## Crystals of space group R-3c that contain oxygen and their calculated band gap and volume per atom

Calculated band gap and volume per atom for 9 crystals of space group R-3c that contain oxygen are given in the table. The calculations used PBEsol as implemented in VASP 6.6.1.

\begin{tabular}{lrr}
\hline
crystal & band gap (eV) & volume per atom (Å³) \\
\hline
NiBiO3 & 0.0 & 10.86 \\
Ca4PtO6 & 2.4 & 12.62 \\
Bi2O3 & 2.0 & 15.88 \\
HfHgO3 & 1.4 & 12.86 \\
Cs6Cl4O & 2.2 & 37.44 \\
NiAsO3 & 0.0 & 10.63 \\
Ca4PdO6 & 1.8 & 12.47 \\
CeCoO3 & 0.0 & 10.56 \\
NiSbO3 & 0.0 & 10.52 \\
\hline
\end{tabular}

Crystals with a larger band gap tend to have a larger volume per atom as well, although the trend is not strict. This does not hold for Ca4PtO6 and Bi2O3. Although the band gap of Ca4PtO6 is larger (2.4 eV compared with 2.0 eV), its volume per atom is smaller (12.62 Å³ compared with 15.88 Å³). Going down the group in the series NiAsO3 10.63 Å³, NiSbO3 10.52 Å³, NiBiO3 10.86 Å³, the volume per atom does not change in one direction.